Calculations with PBE+U in VASP yield the maximum atomic spin moment and band gap on the k-point mesh for 11 crystals of space group P2_1/c. These values make up the table. Zero stands for any gap under 0.1 eV.

```
crystal    max. spin moment of an atom (μB)  gap on the k-point mesh (eV)
V2AgF8                                 1.65                           0.0
Mn2NiTeO6                              4.62                           1.5
Lu2VNiO6                               1.77                           1.6
K2CoO2                                 2.50                           2.2
CrSeO3F                                2.93                           2.5
NaFe3O2F6                              4.35                           2.5
GdSBr                                  6.87                           2.7
FePb2B2O6                              3.75                           2.8
VTlOF4                                 0.00                           3.0
CoNiSiO4                               2.75                           3.0
NaCrF4                                 2.90                           3.7
```

The band gap on the k-point mesh does not follow the maximum atomic spin moment in any evident way. The 3 crystals that contain vanadium have a mean band gap on the k-point mesh of 1.5 eV. The others average 2.6 eV.